### Calculated density, Fermi velocity and volume per atom of crystals that contain platinum

For each of 8 crystals that contain platinum, the table gives the density, Fermi velocity and volume per atom, computed with rev-vdW-DF2 using the VASP 6.6.1 code.

```
crystal,structure,density (g/cm³),mean Fermi velocity (×10⁵ m/s),volume per atom (Å³)
Pt2Si,I4/mmm,14.809,10.562,15.633
Ni2Pt,I4/mmm,13.966,2.843,12.384
TiAlPt2,P4/mmm,13.005,3.494,14.845
ZnGaAgPt,F-43m,11.658,9.558,15.600
GaInAgPt,F-43m,11.283,8.869,17.936
MgGaAgPt,F-43m,10.137,10.065,16.257
PdPtS2,R3m,8.618,5.709,17.611
CoPtTeS,R3m,8.493,3.497,20.220
```

Pt2Si has the highest density in the table, 14.809 g/cm³, and CoPtTeS the lowest density, 8.493 g/cm³. As a loose trend, the volume per atom is smaller in those crystals whose density is higher. The comparison of Pt2Si with TiAlPt2 goes against the trend. With 14.809 g/cm³ to 13.005 g/cm³, Pt2Si has the higher density, but with 15.633 Å³ to 14.845 Å³, its volume per atom is the larger of the two. The mean atomic mass explains why Pt2Si beats TiAlPt2 on density despite its larger volume per atom. At 139 u against 116 u, the heavier atoms more than make up for the room they occupy.